Calculated density, mean nearest-neighbour distance and band gap of crystals of space group R-3

For this exercise we take 16 crystals of space group R-3 and tabulate their density, mean nearest-neighbour distance and band gap, values that were calculated with LDA using GPAW.

| crystal | density (g/cm³) | mean nearest-neighbour distance (Å) | band gap (eV) |
|---|---|---|---|
| MgGeSe3 | 5.1 | 2.5415 | 0.00 |
| Li2NbSbO6 | 5.3 | 1.9567 | 3.10 |
| LuMo6S8 | 6.6 | 2.4001 | 0.00 |
| GaInO3 | 7.1 | 1.9879 | 1.87 |
| YMo6S8 | 6.0 | 2.4028 | 0.00 |
| CuAuSn2 | 10.4 | 2.5984 | 0.00 |
| CdTiO3 | 6.1 | 1.9321 | 3.05 |
| La2YAlO6 | 6.5 | 2.0292 | 4.33 |
| HfSnO3 | 7.0 | 2.0750 | 2.04 |
| ZnGeO3 | 6.4 | 1.8891 | 2.58 |
| Al6Ru | 4.3 | 2.6711 | 0.00 |
| CdPtH6 | 7.6 | 1.6805 | 0.68 |
| Li2MoGeO6 | 5.0 | 1.8936 | 2.48 |
| MgHfB2O6 | 5.6 | 1.5145 | 4.86 |
| Al6Ag | 4.0 | 2.8019 | 0.00 |
| MgTiB2O6 | 3.6 | 1.5017 | 3.02 |

As a rule, though not without exceptions, a larger mean nearest-neighbour distance goes together with a smaller band gap in this table. One exception is La2YAlO6 compared with CdPtH6. Its mean nearest-neighbour distance of 2.0292 Å exceeds the 1.6805 Å of CdPtH6, while its band gap of 4.33 eV is larger than the 0.68 eV of CdPtH6.

We find another departure from the pattern in Li2NbSbO6 and ZnGeO3. With 1.9567 Å, the mean nearest-neighbour distance of Li2NbSbO6 is larger than the 1.8891 Å of ZnGeO3, and yet the band gap of Li2NbSbO6, 3.10 eV, is larger than that of ZnGeO3, 2.58 eV. The 9 crystals that contain oxygen have a mean band gap of 3.04 eV, while the others average 0.10 eV.